### Films that contain sulfur: electron affinity and band gap

The table lists the electron affinity and band gap of 6 films that contain sulfur, calculated with LDA in VASP 6.6.1. Before these calculations, the structures had been relaxed with another method, r2SCAN.

```
crystal	crystal structure	film	electron affinity (eV)	band gap (eV)
Li2S(11-20)	P6_3/mmc	5.8 Å	2.35	2.862
Zn2TeS(11-20)	R3m	8.1 Å	3.96	1.730
Lu2S3(0001)	R-3c	6.0 Å	3.19	1.712
ZrS2(100)	Pca2_1	12.8 Å	3.40	1.137
Ag2S3(100)	Fdd2	6.0 Å	4.95	0.784
Hg2TeS(11-20)	R3m	6.6 Å	4.76	0.689
```

In most cases, a crystal with a larger electron affinity has a smaller band gap. Zn2TeS(11-20) goes against this tendency. Its electron affinity is larger than that of Lu2S3(0001) (3.96 eV against 3.19 eV), yet its band gap, 1.730 eV, is larger than the 1.712 eV of Lu2S3(0001). Looking at the band gap column, the largest value belongs to Li2S(11-20) (2.862 eV) and the smallest to Hg2TeS(11-20) (0.689 eV).